## Crystals that contain phosphorus compared by shear modulus and formation energy

Here we collect calculated shear modulus and formation energy for 11 crystals that contain phosphorus. The calculations used PET-OMat-S and were run in UPET.

| crystal | structure | shear modulus (GPa) | formation energy (eV/atom) |
|---|---|---|---|
| WP | WC type | 145.45 | -0.42 |
| TaNb3P4 | Cc | 110.07 | -0.97 |
| AlGa3P2N2 | Cmm2 | 64.94 | -0.38 |
| Ni4BiAs3P4 | P1 | 52.31 | -0.22 |
| La2PN | P4/mmm | 50.71 | -1.22 |
| Al4AsP3 | Amm2 | 44.74 | -0.59 |
| Ga5InSb3P3 | Cm | 32.50 | -0.19 |
| Ga4In4SbAs5P2 | Fmm2 | 30.09 | -0.24 |
| ScAuP | P-62m | 22.29 | -0.79 |
| K4ZnAsP | R3m | 7.37 | -0.44 |
| La2ZnP2Te | P-6m2 | 5.86 | -1.06 |

Looking at the shear modulus column, the largest value is 145.45 GPa for WP and the smallest is 5.86 GPa for La2ZnP2Te. Knowing the shear modulus of a crystal in this table tells you little about its formation energy.